Calculated mean nearest-neighbour distance and longitudinal speed of sound for crystals of three elements

This table covers 13 crystals of three elements. For each crystal it gives mean nearest-neighbour distance and longitudinal speed of sound. The values come from PET-OMat-S calculations run in UPET 0.3.1.

```
crystal                mean nearest-neighbour distance (Å)  longitudinal speed of sound (km/s)
Si8GeSn3 (Cm)                                         2.44                                 5.1
V3Al2N (P4_132)                                       2.20                                 8.2
CoRuSi (half-Heusler)                                 2.38                                 5.2
TaWC2 (P4/mmm)                                        2.21                                 6.2
CoPdGe2 (P2_1/c)                                      2.40                                 5.0
Fe2Co3Cu3 (P-4m2)                                     2.51                                 5.4
Ni2PdPt (R3m)                                         2.53                                 4.8
LiCo3C (Pm-3m)                                        2.01                                 6.6
ThNiPb (P-62m)                                        2.89                                 3.3
NbZn2Ni9 (P4/mmm)                                     2.53                                 5.7
Mg2CdBi2 (P-3m1)                                      3.05                                 2.6
Al2B3As5 (R3m)                                        2.18                                 6.2
VMoH (Cm)                                             1.80                                 6.2
```

Crystals with a higher longitudinal speed of sound mostly have a smaller mean nearest-neighbour distance. Compare NbZn2Ni9 with CoPdGe2. The longitudinal speed of sound is 5.7 km/s for NbZn2Ni9 and 5.0 km/s for CoPdGe2, so it is higher for NbZn2Ni9. The mean nearest-neighbour distance is 2.53 Å for NbZn2Ni9 and 2.40 Å for CoPdGe2, which is larger for NbZn2Ni9. The comparison of V3Al2N with VMoH gives another exception. V3Al2N reaches the higher longitudinal speed of sound of the two, with 8.2 km/s for V3Al2N and 6.2 km/s for VMoH. For mean nearest-neighbour distance, the value of V3Al2N is larger, with 2.20 Å for V3Al2N and 1.80 Å for VMoH. The mean nearest-neighbour distance ranges from 1.80 Å for VMoH to 3.05 Å for Mg2CdBi2.